**Density of states near the Fermi level, mean nearest-neighbour distance and density of crystals of space group Imm2: calculated values**

For 19 crystals of space group Imm2, the density of states near the Fermi level, mean nearest-neighbour distance and density were computed with PBEsol in VASP, and the results appear in the table. The mean atomic mass in the table was not a result of the calculations. It followed directly from the chemical formula.

```
crystal      DOS within 0.2 eV of the Fermi level (states/eV per atom)  mean atomic mass (u)  mean nearest-neighbour distance (Å)  density (g/cm³)
Si3Ge2C                                                          0.086                 40.25                               2.0732            3.975
B5As2N3                                                          0.042                 24.59                               1.6488            4.769
BaAl2Ga2                                                         0.252                 66.15                               2.7935            4.927
Ga2InSbP2                                                        0.016                 73.00                               2.4367            4.994
Si2GeSnC2                                                        0.245                 45.26                               2.0440            5.096
SiGe3Sn2                                                         0.059                 80.57                               2.5202            5.142
Al2Ga3Sb3N2                                                      0.157                 65.64                               2.1614            5.417
Ca2MgHgPd                                                        0.568                 82.29                               2.8975            5.614
NiPtRuSi6                                                        0.245                 58.15                               2.3672            6.652
SrLaBi                                                           1.123                145.17                               3.3665            6.884
Zn2CdTeSe2                                                       0.257                 88.12                               2.6711            6.906
HfSi2SnC2                                                        0.197                 62.90                               2.1104            7.124
Lu2Al2SiGe                                                       0.181                 84.10                               2.5837            7.256
VMoN2                                                            0.467                 43.73                               2.1000            7.925
Bi3N5                                                            0.319                 87.12                               2.2046            9.731
TaNbCrN3                                                         0.565                 61.31                               2.1013           10.269
Hf2SiC                                                           0.717                 99.27                               2.2316           11.557
HfNbW2Mo2                                                        0.563                138.50                               2.7805           13.271
TaWN2                                                            0.339                 98.20                               2.1882           15.740
```

- The density of states near the Fermi level ranged from 0.016 states/eV per atom for Ga2InSbP2 to 1.123 states/eV per atom for SrLaBi.
- Broadly, the crystals with the higher densities of states near the Fermi level were also those with the higher densities.
- The tendency did not hold for SrLaBi and TaWN2. Although SrLaBi had the higher density of states near the Fermi level, 1.123 states/eV per atom against 0.339 states/eV per atom, its density was lower (6.884 g/cm³ against 15.740 g/cm³).
- The mean density of states near the Fermi level was 0.143 states/eV per atom for the 4 crystals that contain germanium and 0.388 states/eV per atom for the remainder.
- Similar densities of states near the Fermi level did not mean similar densities: Ca2MgHgPd and HfNbW2Mo2 had 0.568 states/eV per atom and 0.563 states/eV per atom, but 5.614 g/cm³ and 13.271 g/cm³.